**Computed volume per atom, minimum optical phonon frequency, Fermi velocity and maximum zone-centre phonon frequency without LO shift of selected crystals of three elements**

The volume per atom, minimum optical phonon frequency, Fermi velocity and maximum zone-centre phonon frequency without LO shift of 17 crystals of three elements were computed with VASP, using PBEsol, and are shown in the following table.

```
crystal                volume per atom (Å³)  min. optical phonon at Γ (cm⁻¹)  mean Fermi velocity (×10⁵ m/s)  max. phonon at Γ, no LO shift (cm⁻¹)
WMoB (P3m1)                          12.703                              177                            5.77                                698.81
AuSbTe2 (R3m)                        26.388                               76                            8.72                                137.26
La2MgTl (Heusler)                    29.794                               78                            2.37                                186.11
Hf2CO (P-3m1)                        11.859                              133                            4.23                                652.52
AlCo2Ru (Heusler)                    12.016                              207                            2.91                                323.68
Si2GeC (Pmm2)                        15.403                              150                            5.01                                629.92
InNiAu2 (Pmmm)                       16.087                               60                            5.00                                174.84
GaBiN2 (P-4m2)                       15.441                              118                            3.72                                519.21
TiTaSi (half-Heusler)                18.749                              141                            3.14                                287.56
TiTaW2 (P4mm)                        16.166                              111                            4.35                                281.35
HfNbB2 (R-3m)                        12.778                              187                            6.40                                626.21
TaCu2Ir (P4/mmm)                     13.754                              125                            3.57                                216.24
Hf2PC (P-3m1)                        14.771                              130                            3.40                                542.32
Be2PtRu (P4/mmm)                     10.801                              118                            4.94                                505.06
ZrTiNi2 (Heusler)                    14.537                               53                            3.12                                228.19
Fe2NiRu (P4/mmm)                     11.536                              172                            2.28                                243.74
Na2InPb (F-43m)                      26.770                               70                            6.50                                152.74
```

No crystal in the table exceeds the minimum optical phonon frequency of AlCo2Ru, which is 207 cm⁻¹, and none falls below that of ZrTiNi2, which is 53 cm⁻¹. In most cases, the crystals with a higher maximum zone-centre phonon frequency without LO shift are also those with a higher minimum optical phonon frequency. Compare Hf2CO with AlCo2Ru. The maximum zone-centre phonon frequency without LO shift of Hf2CO is higher (652.52 cm⁻¹ against 323.68 cm⁻¹), while its minimum optical phonon frequency is lower (133 cm⁻¹ against 207 cm⁻¹), contrary to the tendency. The mean minimum optical phonon frequency is 166 cm⁻¹ for the 3 crystals that contain ruthenium and 115 cm⁻¹ for all others.